The Grüneisen parameter and heat capacity at 300 K of crystals that contain boron

For this report I calculated the Grüneisen parameter and heat capacity at 300 K of 10 crystals that contain boron, using PBEsol in VASP, and the results are gathered in the table below. Unlike the other columns, the mean atomic mass comes straight from the formula rather than from the calculations.

| crystal | Grüneisen parameter at 300 K | isobaric heat capacity at 300 K (J/(K·mol of atoms)) | mean atomic mass (u) |
|---|---|---|---|
| TiAl2B6 (R-3m) | 1.631 | 16 | 18.5 |
| Mn2B (I4/mcm) | 1.755 | 20 | 40.2 |
| Al5BN6 (P31m) | 0.787 | 15 | 19.1 |
| Al3BSb4 (P-4m2) | 0.595 | 22 | 72.3 |
| AlB2N3 (P3m1) | 1.000 | 12 | 15.1 |
| HfTaB4 (Pmmm) | 1.693 | 16 | 67.1 |
| BaB6 (Pm-3m) | 1.005 | 14 | 28.9 |
| B6Sb5As (Cm) | 0.829 | 18 | 62.4 |
| Mg3ScB8 (P6/mmm) | 1.275 | 16 | 17.0 |
| Ta2VB6 (R-3m) | 1.809 | 16 | 53.1 |

There is a general tendency for the mean atomic mass to be higher where the heat capacity at 300 K is higher. Mn2B and HfTaB4 are a case where the tendency fails, since Mn2B has the higher heat capacity at 300 K (20 J/(K·mol of atoms) compared with 16 J/(K·mol of atoms)) but a mean atomic mass that is lower (40.2 u compared with 67.1 u). Looking at the heat capacity at 300 K, the two ends of the range are Al3BSb4 at 22 J/(K·mol of atoms) and AlB2N3 at 12 J/(K·mol of atoms).